# Computed minimum direct gaps for a set of crystals of two elements

This table gives calculated minimum direct gaps for 7 crystals of two elements. The method is mBJ, and the program is VASP 6.6.1. The crystal structures had been relaxed with LDA before these calculations. Mean atomic masses are given by the formula of each crystal and are not results of the calculations.

| crystal | minimum direct gap (eV) | mean atomic mass (u) |
|---|---|---|
| SiO2 (Fd-3m) | 8.9 | 20.0 |
| Si3N4 (P31c) | 6.2 | 20.0 |
| SnO2 (P4_2/nmc) | 3.1 | 50.2 |
| ZrS2 (P4_2/nmc) | 1.4 | 51.8 |
| Al2Te3 (Cc) | 1.8 | 87.4 |
| Ga2Te3 (Cc) | 1.1 | 104.4 |
| In2Te3 (Cc) | 1.0 | 122.5 |

- The minimum direct gap ranges from 1.0 eV for In2Te3 to 8.9 eV for SiO2.
- There is a tendency for the mean atomic mass to be lower in crystals whose minimum direct gap is larger.
- The tendency does not hold for Al2Te3 and ZrS2. The minimum direct gap of Al2Te3 is larger (1.8 eV against 1.4 eV), but its mean atomic mass is higher (87.4 u against 51.8 u).
- In the series Al2Te3 1.8 eV, Ga2Te3 1.1 eV, In2Te3 1.0 eV, only one element changes, moving down its group, and each step lowers the minimum direct gap.